## A table of films with (110) faces and their band gap and electron affinity

The table below lists the band gap and electron affinity of 10 films with (110) faces. All values were calculated with MS2 in VASP. The crystal structures themselves come from an earlier relaxation with PBEsol, a separate method.

```
crystal	crystal structure	film	band gap (eV)	electron affinity (eV)
BC2N(110)	P222_1	12.8 Å	0.636	5.0
InCuSe2(110)	I-42d	6.1 Å	0.698	4.5
GePbSeS(110)	Pmn2_1	7.6 Å	0.742	3.6
ZnSnP2(110)	I-42d	7.9 Å	0.823	4.5
Cu5I2Cl3(110)	–	9 Å, I at the surface	0.984	3.7
Sc3AlInN5(110)	I4mm	8.9 Å	1.031	2.8
SiGe(110)	zinc blende	17.7 Å, H-capped	1.205	3.5
CdSe(110)	zinc blende	12.9 Å	1.481	4.4
BN(110)	zinc blende	5.1 Å	3.051	3.6
NaHO(110)	P2_1/m	9.4 Å	3.214	1.2
```

The band gap runs from 0.636 eV for BC2N(110) up to 3.214 eV for NaHO(110). Crystals with a larger electron affinity mostly have a smaller band gap. CdSe(110) and GePbSeS(110) go against this. With 4.4 eV, CdSe(110) has the larger electron affinity (for GePbSeS(110) it is 3.6 eV), but the band gap of CdSe(110), 1.481 eV, is larger than that of GePbSeS(110), 0.742 eV. Here is one more case that breaks the pattern. The electron affinity is larger for BN(110) (3.6 eV) than for Sc3AlInN5(110) (2.8 eV), yet the band gap of BN(110), 3.051 eV, is larger than the 1.031 eV found for Sc3AlInN5(110).